### Sheets that contain sulfur: electron affinity and band gap

This table covers 11 sheets that contain sulfur. For each crystal it gives the electron affinity and band gap. The values come from calculations with optB88-vdW, run in CP2K. The geometries come from an earlier relaxation with PBE+D3(BJ), a separate method.

| crystal | form | electron affinity (eV) | band gap (eV) |
|---|---|---|---|
| WS2 | 2 layers | 4.1 | 1.4 |
| BiSbTe2S | turned 180°, Te over Sb | 4.5 | 0.7 |
| PtS2 | 4 layers | 5.1 | 0.4 |
| InS | turned 180°, S over S | 5.1 | 1.4 |
| PtSn2Se2S4 | 2 layers | 5.2 | 1.0 |
| Hf2Se3S | 2 layers | 5.3 | 0.6 |
| Hf3SeS5 | 2 layers | 5.4 | 1.0 |
| BiSbS3 | 3 layers | 5.5 | 0.7 |
| ZrHfSn2S8 | 2 layers | 5.6 | 1.2 |
| ZrHfS4 | 3 layers | 5.7 | 1.0 |
| TiSn2S6 | 2 layers | 6.2 | 0.5 |

The band gap does not follow the electron affinity in any clear way here.